Here we give calculated phonon-limited resistivity at 300 K and density for 12 crystals that contain aluminium. All values come from r2SCAN runs in the unnamed code.

| crystal | resistivity from phonons at 300 K (μΩ cm) | density (g/cm³) |
|---|---|---|
| Sc2Al (P6_3/mmc) | 70 | 3.0 |
| Ta2Al3Co (R-3m) | 40 | 9.6 |
| TiAlWC (P6_3mc) | 26 | 8.5 |
| ZrAlNi2 (P6_3/mmc) | 23 | 6.8 |
| Zr2AlSi2 (Immm) | 23 | 5.1 |
| TiAl5Cu (P4/mmm) | 22 | 3.7 |
| TiAl (P4/mmm) | 17 | 3.9 |
| TiAl2Cu (P4/mmm) | 16 | 4.7 |
| NbAlCuAg (P4mm) | 11 | 7.9 |
| Al5Cu (Pmmm) | 4 | 3.6 |
| AlCu3 (I4/mmm) | 4 | 7.5 |
| AlB2 (P6/mmm) | 4 | 3.2 |

In this set, the density is highest for Ta2Al3Co (9.6 g/cm³) and lowest for Sc2Al (3.0 g/cm³). Within this set, density and phonon-limited resistivity at 300 K appear unrelated.